Results for crystals that contain yttrium, elastic constant C11, linear thermal expansion coefficient at 300 K, elastic constant C44 and Poisson's ratio

Here are elastic constant C11, linear thermal expansion coefficient at 300 K, elastic constant C44 and Poisson's ratio for 10 crystals that contain yttrium. Every value was calculated with PET-OMAD-S, using UPET.

```
crystal	structure	C11 (GPa)	linear thermal expansion at 300 K (×10⁻⁶/K)	C44 (GPa)	Poisson's ratio
YZnPb	half-Heusler	81.59	31.45	8.58	0.396
YInAu2	Heusler	120.47	17.00	35.89	0.382
YAg2	I4/mmm	103.01	14.77	37.77	0.321
YAu2	I4/mmm	133.97	14.27	43.44	0.320
YIn	CsCl type	68.63	16.14	46.35	0.328
YAl2	cubic Laves	155.99	12.01	52.57	0.200
YAl	CsCl type	80.51	13.65	64.63	0.251
YCo2B2	I4/mmm	324.29	7.59	104.51	0.213
Y3ZrB8	P6/mmm	381.33	7.56	170.30	0.139
YZr3B8	P6/mmm	481.80	5.55	208.41	0.148
```

In general, a higher Poisson's ratio comes with a larger linear thermal expansion coefficient at 300 K in this table. An exception shows up with YCo2B2, whose Poisson's ratio of 0.213 is higher than that of YAl2 (0.200). Its linear thermal expansion coefficient at 300 K, 7.59 ×10⁻⁶/K, is nonetheless smaller than the 12.01 ×10⁻⁶/K of YAl2. The highest Poisson's ratio in the table belongs to YZnPb at 0.396, and the lowest to Y3ZrB8 at 0.139. Splitting the table, the 3 crystals that contain boron average 0.167 in Poisson's ratio, and the others 0.314.